### A table of gap between filled and empty levels and maximum shift of a host atom for point defects in crystals that contain selenium

This table covers 9 point defects in crystals that contain selenium. The gap between filled and empty levels and maximum shift of a host atom shown for each were computed with PBE, and the runs were done in GPAW 26.7.0.

```
crystal      crystal structure                                                                         defect  gap between filled and empty levels (eV)  max. shift of a host atom (Å)
NaCuSe                    Cmme     Se interstitial, +0.8% biaxial strain in the (110) plane, cell of 25 atoms                                     0.565                           1.01
Zn2TeSe                   P3m1                                     Zn vacancy (site 5 of 6), cell of 35 atoms                                     0.000                           0.21
BaAg2Se2                I4/mmm                                                   Ag vacancy, cell of 24 atoms                                     0.000                           0.19
Mg3Cd3Te5Se               P3m1                                     Te vacancy (site 1 of 5), cell of 35 atoms                                     0.951                           1.11
PbSe                 rock salt                                                   Se vacancy, cell of 31 atoms                                     0.000                           0.06
LiBiSe2                   R-3m                                            Se-on-Bi antisite, cell of 28 atoms                                     0.000                           0.18
Zn3SeS2                     Cm   Zn interstitial, +1.2% biaxial strain in the (11-20) plane, cell of 25 atoms                                     0.047                           0.21
SnSe                 rock salt                                                   Se vacancy, cell of 31 atoms                                     0.168                           0.51
Ge3TeSeS                    Cm  Te-on-S antisite, −1.5% biaxial strain in the (11-20) plane, cell of 24 atoms                                     0.322                           0.19
```

On the whole, a larger maximum shift of a host atom goes with a larger gap between filled and empty levels, but not in every case. One exception is the Zn vacancy in Zn2TeSe, with a maximum shift of a host atom of 0.21 Å and a gap between filled and empty levels of 0.000 eV, compared with the Te-on-S antisite in Ge3TeSeS, with a maximum shift of a host atom of 0.19 Å and a gap between filled and empty levels of 0.322 eV. Its maximum shift of a host atom is larger, but its gap between filled and empty levels is smaller. Taking only the 3 crystals that contain tellurium, the mean gap between filled and empty levels is 0.424 eV. The remaining crystals average 0.130 eV.